## Results for crystals that contain aluminium: densities of states near the Fermi level

Calculated values of densities of states near the Fermi level follow for 15 crystals that contain aluminium. Method: WC. Program: FLEUR. The crystal structures were relaxed beforehand with PBEsol. Mean atomic mass is included for reference. It is derived from the formula alone.

```
crystal     structure  DOS within 0.2 eV of the Fermi level (states/eV per atom)  mean atomic mass (u)
Hf2Al          I4/mcm                                                      1.015                   128
Ti3AlN4         Pm-3m                                                      0.367                    28
AlIn5Pt3         P3m1                                                      0.376                   132
AlRhRu           Pmmm                                                      1.273                    77
Al4Rh3             Cm                                                      0.373                    60
AlIn5Pd3         P3m1                                                      0.362                   102
Nb3Al2WC2        P3m1                                                      0.370                    68
Nb4AlGa3         Pmmm                                                      0.537                    76
Al2CoRu        P4/mmm                                                      0.558                    53
AlCo        CsCl type                                                      0.405                    43
AlCo4Ni2Pt       R-3m                                                      1.361                    72
Al2CoNi          Pmma                                                      0.554                    43
NbAl2Co        P4/mmm                                                      0.770                    51
AlAg        NiAs type                                                      0.309                    67
La2AlRuO6      P4/mmm                                                      0.353                    50
```

The density of states near the Fermi level does not follow the mean atomic mass in any clear way in this set. A similar mean atomic mass does not mean a similar density of states near the Fermi level. AlRhRu and Nb4AlGa3 show 77 u and 76 u, but 1.273 states/eV per atom and 0.537 states/eV per atom.